# Crystals of space group P3m1: calculated Fermi velocity and formation energy

For 11 crystals of space group P3m1, we calculated the Fermi velocity and formation energy with PBE, using ABINIT 10.8.3, and the results are collected in the table below. No calculation is needed for the mean atomic mass, which follows from the formula of each crystal.

```
crystal  mean atomic mass (u)  mean Fermi velocity (×10⁵ m/s)  formation energy (eV/atom)
AlCuO2                  30.63                           1.124                       -1.58
YCuTeO                  74.01                           2.775                       -1.52
YAuTeO                 107.37                           2.953                       -1.33
GaCuO2                  41.32                           1.428                       -0.99
GaAgO2                  52.40                           1.292                       -0.90
GaAuO2                  74.67                           1.295                       -0.64
TaVC                    81.30                           2.606                       -0.55
MgSiP2                  28.58                           2.466                       -0.24
WMoN2                   76.95                           3.537                       -0.13
TaVMo                  109.28                           3.780                       -0.06
MnGeN2                  38.90                           2.575                        0.08
```

The Fermi velocity ranges from 1.124 ×10⁵ m/s for AlCuO2 up to 3.780 ×10⁵ m/s for TaVMo. The mean atomic mass and the Fermi velocity largely move together, so a higher mean atomic mass mostly comes with a higher Fermi velocity. Compare GaAgO2 with MgSiP2. The mean atomic mass is higher for GaAgO2 (52.40 u against 28.58 u), but the Fermi velocity of GaAgO2 is lower (1.292 ×10⁵ m/s against 2.466 ×10⁵ m/s). GaAuO2 and MnGeN2 likewise do not follow the pattern: with a mean atomic mass of 74.67 u, GaAuO2 lies above MnGeN2 at 38.90 u, but the Fermi velocity of GaAuO2, 1.295 ×10⁵ m/s, is lower than the 2.575 ×10⁵ m/s found for MnGeN2. The mean atomic mass of YCuTeO (74.01 u) is close to that of GaAuO2 (74.67 u), whereas their Fermi velocity is clearly different (2.775 ×10⁵ m/s and 1.295 ×10⁵ m/s). The series GaCuO2 1.428 ×10⁵ m/s, GaAgO2 1.292 ×10⁵ m/s, GaAuO2 1.295 ×10⁵ m/s, in which a single element moves down its group, shows no monotonic change in the Fermi velocity.